Calculated substitution energy, distance to the site's neighbours and change in volume per atom for silver-doped crystals

The following table covers 8 silver-doped crystals and gives their substitution energy, distance to the site's neighbours and change in volume per atom as calculated with r2SCAN in VASP 6.6.1.

```
crystal	crystal structure	defect	substitution energy (eV)	mean distance to neighbours (Å)	change in volume (%)
PdTe	NiAs type	Ag-doped, cell of 32 atoms	0.69	2.897	1.01
AlRu	CsCl type	Ag-doped, cell of 32 atoms	0.57	2.682	0.82
Al2Cu	I4/mcm	Ag-doped, cell of 24 atoms	0.96	2.618	2.56
TiSnO3	P4mm	Ag-doped, cell of 30 atoms	1.91	2.566	-1.67
SrF2	fluorite	Ag-doped, cell of 24 atoms	9.45	2.425	-2.07
Au2P3	C2/m	Ag-doped, cell of 30 atoms	0.29	2.397	0.06
MoN	P6_3/mmc	Ag-doped, cell of 32 atoms	4.19	2.329	1.56
HfTiC	Cmmm	Ag-doped, cell of 24 atoms	2.98	2.260	0.38
```

Ag-doped Al2Cu tops the table in change in volume per atom with 2.56 %. Ag-doped SrF2 sits at the bottom with -2.07 %. Across the table, the distance to the site's neighbours and the change in volume per atom vary without a clear connection.

All defects are neutral, and their energies refer to atoms exchanged with the pure elements.